# Defect formation energy, outward shift of the neighbours and maximum shift of a host atom in a set of nitrogen vacancies

MACE 0.3.16 was used with MACE-MPA-0 for all entries. The table holds defect formation energy, outward shift of the neighbours and maximum shift of a host atom. It covers 11 nitrogen vacancies.

\begin{tabular}{lrrrrr}
\hline
crystal & crystal structure & defect & defect formation energy (eV) & mean outward shift of neighbours (Å) & max. shift of a host atom (Å) \\
\hline
Ga5InN6 & Pm & N vacancy (site 5 of 6), cell of 23 atoms & 1.8 & -0.113 & 0.249 \\
MgGeN2 & R3m & N vacancy (next to 3 Ge and 1 Mg), cell of 27 atoms & 1.9 & -0.070 & 0.165 \\
Al2Ga3InN6 & Cm & N vacancy (site 5 of 6), cell of 35 atoms & 2.9 & -0.066 & 0.364 \\
ScAl4InN6 & P3m1 & N vacancy (site 5 of 6), cell of 35 atoms & 4.2 & -0.064 & 0.113 \\
Mg2SiGeN4 & Pc & N vacancy (site 4 of 4), cell of 31 atoms & 3.2 & -0.058 & 0.244 \\
ScAlN2 & P3m1 & N vacancy (next to 3 Al and 1 Sc), cell of 35 atoms & 4.4 & -0.043 & 0.115 \\
HfN & NiAs type & N vacancy, −3\% biaxial strain in the (0001) plane, cell of 35 atoms & -0.1 & 0.021 & 0.033 \\
ScInN2 & R-3m & N vacancy, +2\% biaxial strain in the (0001) plane, cell of 27 atoms & 2.1 & 0.024 & 0.172 \\
Hf2N2O & I4/mmm & N vacancy, cell of 24 atoms & 4.3 & 0.027 & 0.097 \\
Zr4HfN5 & I4/m & N vacancy (next to 1 Hf and 5 Zr), cell of 29 atoms & 3.1 & 0.038 & 0.063 \\
Zr2SN2 & P6\_3/mmc & N vacancy, cell of 29 atoms & 3.1 & 0.066 & 0.087 \\
\hline
\end{tabular}

- The top value of the maximum shift of a host atom belongs to the N vacancy in Al2Ga3InN6: 0.364 Å. The bottom value belongs to the N vacancy in HfN: 0.033 Å.
- There is an inverse trend here. Where the maximum shift of a host atom is larger, the outward shift of the neighbours is mostly smaller.
- Not every pair fits. The N vacancy in ScInN2 has the larger maximum shift of a host atom, 0.172 Å compared with 0.113 Å for the N vacancy in ScAl4InN6. Its outward shift of the neighbours, 0.024 Å, is larger than the -0.064 Å of the N vacancy in ScAl4InN6.
- Consider the crystals that contain hafnium. There are 3 of them. On average their maximum shift of a host atom is 0.064 Å, against 0.189 Å for the others.